Below are 6 sheets that contain tellurium. The columns give their density of states near the Fermi level, interlayer binding energy, layer spacing and work function. These values come from PBE+D3(BJ) calculations in GPAW 26.7.0.

```
crystal,form,DOS within 0.2 eV of the Fermi level (states/eV per atom),binding energy of the two layers (J/m²),layer spacing (Å),work function (eV)
TiTe2,"turned 180°, Te over a deeper Te",0.490,0.549,6.64,4.781
VTe2,"turned 180°, Te over a deeper Te",0.624,0.591,6.64,4.547
ZrTe2,"turned 180°, Te over Te",0.307,0.321,7.35,4.847
In2Te3,"parallel, Te over a deeper Te",0.355,0.506,9.38,5.186
Ge2P2Te,"parallel, P over P",0.263,1.117,10.86,4.949
Tl2GePbTe2,"parallel, Te over Tl",0.110,0.364,12.27,4.981
```

The layer spacing mostly falls as the density of states near the Fermi level grows. A few crystals may break this pattern. Compare In2Te3 with ZrTe2. The density of states near the Fermi level is higher for In2Te3, at 0.355 states/eV per atom against 0.307 states/eV per atom. The layer spacing of In2Te3, 9.38 Å, is nevertheless larger than that of ZrTe2, 7.35 Å. VTe2 has the highest density of states near the Fermi level in the table, at 0.624 states/eV per atom. Tl2GePbTe2 has the lowest, at 0.110 states/eV per atom.